# Table of lattice parameter a and formation energy for crystals of space group P-62m that contain phosphorus

This table gives lattice parameter a and formation energy for 6 crystals of space group P-62m that contain phosphorus. They were computed in UPET at the PET-OMat-S level.

| crystal | a (Å) | formation energy (eV/atom) |
|---|---|---|
| ScRuP | 6.5738 | -1.1820 |
| Zr3P2S3 | 7.1398 | -1.1748 |
| LiRuP | 6.3548 | -0.6198 |
| CrFeNi2P2 | 5.8096 | -0.4897 |
| CrFePd2P2 | 6.3201 | -0.2884 |
| CrFePt2P2 | 6.3132 | -0.2733 |

The formation energy and the lattice parameter a tend to move in opposite directions: a higher formation energy usually goes with a smaller lattice parameter a. Zr3P2S3 and ScRuP go against this tendency. The formation energy of Zr3P2S3 is higher (-1.1748 eV/atom against -1.1820 eV/atom), yet its lattice parameter a is larger: 7.1398 Å against 6.5738 Å. Replacing one element with the next of its group changes the lattice parameter a without a steady direction: CrFeNi2P2 5.8096 Å, CrFePd2P2 6.3201 Å, CrFePt2P2 6.3132 Å. Averaged over the 3 crystals that contain iron, the lattice parameter a is 6.1476 Å. For the rest it is 6.6895 Å. At 7.1398 Å, the lattice parameter a of Zr3P2S3 is the largest in the table. The smallest is that of CrFeNi2P2, at 5.8096 Å.